Density and volume per atom for crystals of three elements

The table lists density and volume per atom for 12 crystals of three elements, calculated with PBE in VASP 6.6.1. Mean atomic mass is fixed by the formula and is not a calculated quantity.

| crystal | density (g/cm³) | volume per atom (Å³) | mean atomic mass (u) |
|---|---|---|---|
| TiBe14Al5 (P1) | 2.4 | 10.9 | 15.45 |
| Al3BP4 (Pm-3m) | 3.0 | 15.1 | 26.96 |
| Be2CdSe (P-6m2) | 4.6 | 18.9 | 52.35 |
| PrMgH (P4/mmm) | 5.2 | 17.8 | 55.41 |
| HfSn3Se8 (C2/m) | 5.3 | 30.5 | 97.20 |
| Sr4Ta2O (P4mm) | 5.7 | 30.1 | 104.05 |
| Ba3PdOs (Pm-3m) | 5.8 | 40.9 | 141.73 |
| In2PtSe5 (Cmcm) | 6.0 | 28.1 | 102.45 |
| In2BiSb (P-4m2) | 6.1 | 38.4 | 140.09 |
| Zr2BiP2 (I4/mmm) | 7.2 | 20.8 | 90.68 |
| Er2AlAs3 (P-4m2) | 7.6 | 21.4 | 97.71 |
| PtReB (P-6m2) | 16.4 | 13.2 | 130.70 |

In most cases, the larger the volume per atom, the higher the mean atomic mass. The tendency does not hold for HfSn3Se8 and PtReB. Although the volume per atom of HfSn3Se8 (30.5 Å³) is larger than that of PtReB (13.2 Å³), its mean atomic mass (97.20 u) is lower than that of PtReB (130.70 u). The mean volume per atom is 15.8 Å³ among the 3 crystals that contain aluminium and 26.5 Å³ among the others. Of the crystals listed, Ba3PdOs has the largest volume per atom and TiBe14Al5 the smallest.